### Transverse speed of sound, density and linear thermal expansion coefficient at 300 K of crystals of two elements from calculation

Here I collect 9 crystals of two elements and give their transverse speed of sound, density and linear thermal expansion coefficient at 300 K, each calculated with PBEsol using VASP.

| crystal | structure | transverse speed of sound (km/s) | density (g/cm³) | linear thermal expansion at 300 K (×10⁻⁶/K) |
|---|---|---|---|---|
| HfS2 | P2_1/c | 2.5 | 6.9 | 6 |
| AgMo3 | Cu3Au type | 3.0 | 10.7 | 8 |
| HfAl | Cmcm | 2.9 | 9.2 | 8 |
| CuIr | WC type | 2.4 | 16.3 | 9 |
| NiH | rock salt | 3.1 | 8.0 | 15 |
| TlBr | rock salt | 1.0 | 6.7 | 36 |
| LiCl | rock salt | 3.3 | 2.2 | 41 |
| InBr | Cmcm | 1.4 | 5.3 | 42 |
| RbI | CsCl type | 1.4 | 4.3 | 54 |

As a tendency, the linear thermal expansion coefficient at 300 K falls as the density rises in this table. The tendency does not hold for CuIr and HfS2. The density of CuIr is 16.3 g/cm³ and that of HfS2 is 6.9 g/cm³, but the linear thermal expansion coefficient at 300 K of CuIr, 9 ×10⁻⁶/K, is larger than the 6 ×10⁻⁶/K of HfS2. The highest density in the table belongs to CuIr, at 16.3 g/cm³, and the lowest to LiCl, at 2.2 g/cm³.